**Table of surface energy, work function and mean nearest-neighbour distance for films with (11-20) faces**

The 12 films with (11-20) faces in this table are compared by surface energy, work function and mean nearest-neighbour distance. The calculations used PBE and were run in the unnamed plane-wave code.

| crystal | crystal structure | film | surface energy (J/m²) | work function (eV) | mean nearest-neighbour distance (Å) |
|---|---|---|---|---|---|
| Mg2Sn2As3(11-20) | R3m | 4.0 Å | 0.345 | 4.690 | 2.724 |
| SiGe2Pb(11-20) | P3m1 | 6.3 Å | 0.486 | 4.292 | 2.515 |
| LaI(11-20) | NiAs type | 9.9 Å | 0.556 | 2.365 | 3.261 |
| Ag2F(11-20) | CdI2 type | 7.6 Å | 0.576 | 4.404 | 2.458 |
| CaSi2(11-20) | R-3m | 9.7 Å | 0.914 | 3.642 | 2.553 |
| CoNiRuGe6(11-20) | P3m1 | 4.1 Å | 0.922 | 4.463 | 2.410 |
| TiMnSbAs(11-20) | P3m1 | 5.6 Å | 1.157 | 4.354 | 2.539 |
| Al3NiPt(11-20) | P3m1 | 4.1 Å | 1.501 | 4.705 | 2.492 |
| WN(11-20) | WC type | 7.2 Å | 1.751 | 4.524 | 2.139 |
| ZrHf(11-20) | WC type | 6.4 Å | 1.758 | 3.106 | 3.017 |
| BP(11-20) | R-3m | 4.8 Å | 1.980 | 5.431 | 1.797 |
| Fe3Co2Ni(11-20) | P-3m1 | 4.0 Å | 2.042 | 4.761 | 2.377 |

Of the crystals listed, BP(11-20) has the largest work function, 5.431 eV, and LaI(11-20) has the smallest, 2.365 eV. Sorted by mean nearest-neighbour distance, the crystals fall roughly into the reverse order by work function. A larger mean nearest-neighbour distance usually comes with a smaller work function. Compare Mg2Sn2As3(11-20) (mean nearest-neighbour distance 2.724 Å, work function 4.690 eV) with SiGe2Pb(11-20) (mean nearest-neighbour distance 2.515 Å, work function 4.292 eV). The mean nearest-neighbour distance is larger for Mg2Sn2As3(11-20), but the work function is larger, contrary to the tendency.